Crystals of two elements: calculated effective electron mass and minimum direct gap

Calculations with r2SCAN+D4, carried out in VASP 6.6.1, provide the effective electron mass and minimum direct gap of the 7 crystals of two elements listed below. Prior to these calculations, all structures were relaxed with r2SCAN+D3(BJ). The mean atomic mass is included for reference. It is determined by the formula, not by the calculations.

| crystal | structure | electron mass (mₑ) | mean atomic mass (u) | minimum direct gap (eV) |
|---|---|---|---|---|
| HgI2 | P4_2/nmc | 0.21 | 151 | 1.49 |
| CdI2 | P4_2/nmc | 0.26 | 122 | 2.62 |
| CdI2 | P6_3mc | 0.47 | 122 | 2.79 |
| ZnI2 | P4_2/nmc | 0.26 | 106 | 2.90 |
| MgI2 | P4_2/nmc | 0.30 | 93 | 4.00 |
| CdCl2 | R-3m | 0.38 | 61 | 4.36 |
| Sb2O3 | Fd-3m | 0.56 | 58 | 3.64 |

The mean atomic mass tends to decrease as the minimum direct gap increases. Crystals whose minimum direct gap is larger mostly show a lower mean atomic mass. One exception is MgI2, compared with Sb2O3. Although the minimum direct gap of MgI2 is larger (4.00 eV against 3.64 eV), its mean atomic mass (93 u) is higher than that of Sb2O3 (58 u).